## Calculated volume per atom and band gap of crystals that contain lithium

This table covers 13 crystals that contain lithium. The columns give volume per atom and band gap, calculated with PBE+D3(BJ) in CP2K. The mean atomic mass comes from the formula, not from the calculations.

| crystal | structure | volume per atom (Å³) | mean atomic mass (u) | band gap (eV) |
|---|---|---|---|---|
| LiF | rock salt | 8.05 | 13 | 9.2 |
| Na2LiN3O6 | Imm2 | 12.46 | 16 | 2.2 |
| LiAl | Fd-3m | 15.19 | 17 | 0.0 |
| Li7InO4 | Pmmm | 10.98 | 19 | 0.0 |
| Li3PSeS3 | Cm | 19.35 | 28 | 2.4 |
| Li3Ag | Fm-3m | 15.40 | 32 | 0.0 |
| Li3PSe2S2 | Fmm2 | 20.15 | 34 | 2.2 |
| LiInS2 | Pna2_1 | 22.41 | 46 | 2.2 |
| LiBTe2 | P3m1 | 22.57 | 68 | 0.0 |
| LiAg2 | P6/mmm | 17.00 | 74 | 0.0 |
| KLiI2 | P4/mmm | 35.69 | 75 | 3.5 |
| LiInAg2 | Heusler | 17.30 | 84 | 0.0 |
| LiPb | Pmmn | 23.13 | 107 | 0.0 |

The volume per atom is largest for KLiI2 (35.69 Å³) and smallest for LiF (8.05 Å³). Crystals with a larger volume per atom mostly have a higher mean atomic mass as well. Li3PSe2S2 and LiAg2 break the trend. The volume per atom is larger for Li3PSe2S2 (20.15 Å³) than for LiAg2 (17.00 Å³). The mean atomic mass is lower for Li3PSe2S2 (34 u) than for LiAg2 (74 u).